# Point defects in crystals that contain oxygen and their calculated maximum gap near the Fermi level and maximum atomic spin moment

r2SCAN+rVV10 calculations with VASP 6.6.1 were performed for 6 point defects in crystals that contain oxygen, and the resulting maximum gap near the Fermi level and maximum atomic spin moment are given in the table.

```
crystal   crystal structure                      defect  max. gap near the Fermi level (eV)  max. spin moment of an atom (μB)
MoO3                   Pnma                    12.5% Au                                 0.7                             0.767
HgO                  P3_221  Ni-doped, cell of 24 atoms                                 0.7                             1.639
PbO                  P4/nmm  In-doped, cell of 32 atoms                                 0.9                             0.258
CrO3                   Ama2   N-doped, cell of 32 atoms                                 1.1                             0.583
Sc2Ti2O7               C2/m                      25% Pb                                 1.8                             0.231
ZrO2               P4_2/nmc   Y-doped, cell of 24 atoms                                 4.5                             0.071
```

A larger maximum atomic spin moment is generally accompanied by a smaller maximum gap near the Fermi level, although the trend is not strict. This tendency is not followed by N-doped CrO3 and In-doped PbO. Although the maximum atomic spin moment of N-doped CrO3 is larger (0.583 μB against 0.258 μB), its maximum gap near the Fermi level of 1.1 eV is larger than the 0.9 eV of In-doped PbO.